## Ionisation energy, electron affinity and minimum direct gap in a set of films that contain selenium

For 11 films that contain selenium, I calculated ionisation energy, electron affinity and minimum direct gap with PBE0@PBE in GPAW 26.7.0, and the table collects them. For the structures themselves, a prior relaxation with r2SCAN was used.

| crystal | crystal structure | film | ionisation energy (eV) | electron affinity (eV) | minimum direct gap (eV) |
|---|---|---|---|---|---|
| TlSe(101) | I4/mcm | 5.4 Å | 6.2 | 3.96 | 2.19 |
| Lu2Se3(010) | Immm | 8.3 Å | 6.4 | 3.20 | 3.27 |
| Zn2CdSe3(11-20) | P3m1 | 8.2 Å | 6.8 | 3.47 | 3.28 |
| CdSe(110) | zinc blende | 4.3 Å | 6.7 | 3.27 | 3.44 |
| MgCdSeS(11-20) | P3m1 | 12.5 Å | 6.9 | 3.42 | 3.44 |
| SrSe(110) | rock salt | 13.2 Å | 5.2 | 1.69 | 3.47 |
| BaSe(001) | rock salt | 13.3 Å | 5.2 | 1.70 | 3.52 |
| CaSe(110) | rock salt | 12.5 Å | 5.4 | 1.72 | 3.67 |
| Zn5SeS4(100) | Imm2 | 5.7 Å | 7.1 | 3.02 | 4.21 |
| Zn2BeSeS2(010) | Imm2 | 5.6 Å | 6.8 | 2.78 | 4.29 |
| MgBeSe2(11-20) | P3m1 | 11.6 Å | 6.8 | 2.16 | 4.59 |

In general, a larger minimum direct gap goes with a smaller electron affinity in this table. Not every crystal follows the trend. For Zn2BeSeS2(010) the minimum direct gap is 4.29 eV, larger than the 3.47 eV of SrSe(110), and still its electron affinity (2.78 eV) is larger than that of SrSe(110) (1.69 eV). Of all entries, TlSe(101) shows the largest electron affinity, 3.96 eV, and SrSe(110) the smallest, 1.69 eV.